### Crystals of space group P3m1: volume per atom, minimum optical phonon frequency and maximum zone-centre phonon frequency without LO shift

The numbers in this table are calculated, not measured: volume per atom, minimum optical phonon frequency and maximum zone-centre phonon frequency without LO shift for 19 crystals of space group P3m1, from PBEsol runs in VASP. The mean atomic mass doesn't depend on the calculations at all. It follows from the formula.

```
crystal,mean atomic mass (u),volume per atom (Å³),min. optical phonon at Γ (cm⁻¹),"max. phonon at Γ, no LO shift (cm⁻¹)"
Hg4TeSe2S,140,29.479,16.35,248
AuPdSnSb,136,21.295,65.69,187
Ba2SbI,131,50.644,44.29,113
CaPb2SbP,121,29.737,39.35,236
GaIn5SbAs5,95,28.337,23.30,242
GaTlAsP,95,24.815,36.90,292
Cd3HgSe2S2,95,26.670,23.84,284
Zn2Hg2TeS3,94,24.243,13.87,316
TiCuAg,73,14.911,75.09,242
InAgS2,72,24.111,30.69,317
SrGaSnH,69,21.282,107.08,1190
MgZnCd4S6,61,23.476,26.22,374
TiAlAg,61,16.207,54.42,294
MnCdS2,58,22.946,50.24,303
Mg2HgS3,58,23.497,34.16,364
Al2SbAsP2,52,23.993,19.77,451
Ga2InN3,49,12.705,83.86,693
MgBeO2,16,9.425,220.04,842
SiC3,16,8.065,318.26,1104
```

Ba2SbI comes out with the largest volume per atom, 50.644 Å³. The smallest volume per atom belongs to SiC3, at 8.065 Å³. On the whole, crystals with a larger volume per atom also have a higher mean atomic mass, though not every pair follows this. Al2SbAsP2 and TiCuAg don't fit this. The volume per atom of Al2SbAsP2 is larger (23.993 Å³ vs. 14.911 Å³), but its mean atomic mass of 52 u is lower than the 73 u of TiCuAg. Zn2Hg2TeS3 and AuPdSnSb are another exception: Zn2Hg2TeS3 has the larger volume per atom (24.243 Å³ against 21.295 Å³), yet its mean atomic mass is lower than that of AuPdSnSb (94 u against 136 u). Mean volume per atom: 30.801 Å³ for the 5 crystals that contain antimony, 20.131 Å³ for all others. The volume per atom of AuPdSnSb (21.295 Å³) is almost that of SrGaSnH (21.282 Å³), while the mean atomic mass is 136 u for AuPdSnSb and 69 u for SrGaSnH.